Elastic constant C33 and transverse speed of sound of crystals of three elements

For 9 crystals of three elements, the table gives the elastic constant C33 and transverse speed of sound as calculated with MACE-MPA-0 in MACE.

| crystal | C33 (GPa) | transverse speed of sound (km/s) |
|---|---|---|
| CrMo3N4 (P-3m1) | 772 | 4.742 |
| Zr2Ta3C5 (R-3m) | 579 | 4.337 |
| Ti2RuMo2 (I4/mmm) | 429 | 3.186 |
| LaAl3O6 (R3) | 339 | 4.330 |
| Zr4HfO10 (R-3m) | 291 | 3.533 |
| MoTeO6 (P4mm) | 260 | 4.382 |
| AlCo2Ag (P-6m2) | 231 | 2.547 |
| Al2NiAg (R3m) | 201 | 2.374 |
| Zr2InSi (P6_3/mmc) | 176 | 2.663 |

Of all crystals listed, CrMo3N4 shows the highest transverse speed of sound, at 4.742 km/s, while Al2NiAg shows the lowest, at 2.374 km/s. In most cases, the crystal with the higher elastic constant C33 also has the higher transverse speed of sound. Compared with MoTeO6, Ti2RuMo2 has a higher elastic constant C33 (429 GPa against 260 GPa) but a lower transverse speed of sound (3.186 km/s against 4.382 km/s), contrary to the trend. Averaged over the 3 crystals that contain molybdenum, the transverse speed of sound is 4.103 km/s, compared with 3.297 km/s for the rest.